### Outward shift of the neighbours and defect formation energy for a set of tellurium vacancies

For 8 tellurium vacancies, we calculated outward shift of the neighbours and defect formation energy with PBE+D3, using CP2K 2026.2. The results are given in the following table.

```
crystal      crystal structure                                                                              defect  mean outward shift of neighbours (Å)  defect formation energy (eV)
Hg2TeSe                    R3m                                                        Te vacancy, cell of 27 atoms                                 -0.50                           1.5
InSb3Te3Se3                 P1                                Te vacancy (next to 2 In and 1 Sb), cell of 29 atoms                                 -0.29                           1.0
Cd2TeSe                  P-4m2                                                        Te vacancy, cell of 31 atoms                                 -0.25                           2.5
Te2Se7                      P1                                          Te vacancy (site 1 of 2), cell of 35 atoms                                 -0.17                           1.3
Sb2Te3                    R-3m  Te vacancy (3-fold site), +2% biaxial strain in the (0001) plane, cell of 34 atoms                                 -0.07                           1.5
Sn2TeSeS2                 P3m1                                                        Te vacancy, cell of 23 atoms                                 -0.07                           0.4
InSb3Te6                     –                                   Te vacancy (site 1 of 6), sheet, cell of 19 atoms                                  0.12                           1.2
TeO2                  P4_32_12                                                        Te vacancy, cell of 23 atoms                                  0.48                           6.4
```

For these crystals, knowing the defect formation energy says little about the outward shift of the neighbours. Among these crystals, the Te vacancy in TeO2 has the largest outward shift of the neighbours (0.48 Å), while the Te vacancy in Hg2TeSe has the smallest (-0.50 Å). Among the entries, 5 contain selenium. Their mean outward shift of the neighbours is -0.26 Å, compared with 0.18 Å for the rest. The defects are treated as neutral. Atoms added or removed are exchanged with the pure elements, and the energies are given on that basis.